The change in volume per atom and distance to the site's neighbours of 8 point defects in crystals that contain antimony were computed with r2SCAN. VASP 6.6.1 was used for all runs, and the table shows the results.

\begin{tabular}{lrrrr}
\hline
crystal & crystal structure & defect & change in volume (\%) & mean distance to neighbours (Å) \\
\hline
Ga3Sb2As & I-4m2 & Si-doped, cell of 30 atoms & -0.437 & 2.43 \\
Al2GaSb3 & I-4m2 & Ge-doped, cell of 30 atoms & -1.519 & 2.48 \\
AlGa2Sb2As & Imm2 & Se-doped, cell of 30 atoms & -0.148 & 2.59 \\
Al4GaSb2As3 & Imm2 & In-doped, cell of 30 atoms & 1.348 & 2.68 \\
Ti2SbP & P6\_3/mmc & Sn-doped, cell of 32 atoms & 0.075 & 2.84 \\
GaIn2Sb3 & Imm2 & Sn-doped, cell of 30 atoms & 2.614 & 2.86 \\
SnSb & rock salt & Bi-doped, cell of 32 atoms & 0.834 & 3.13 \\
NaMgSb & P4/nmm & Sc-doped, cell of 24 atoms & 0.606 & 3.28 \\
\hline
\end{tabular}

In general, a larger change in volume per atom goes with a larger distance to the site's neighbours. An exception to the trend: In-doped Al4GaSb2As3 has a larger change in volume per atom than Sc-doped NaMgSb (1.348 % against 0.606 %), but a smaller distance to the site's neighbours (2.68 Å against 3.28 Å). At the top of the range in distance to the site's neighbours is Sc-doped NaMgSb, with 3.28 Å. At the bottom is Si-doped Ga3Sb2As, with 2.43 Å.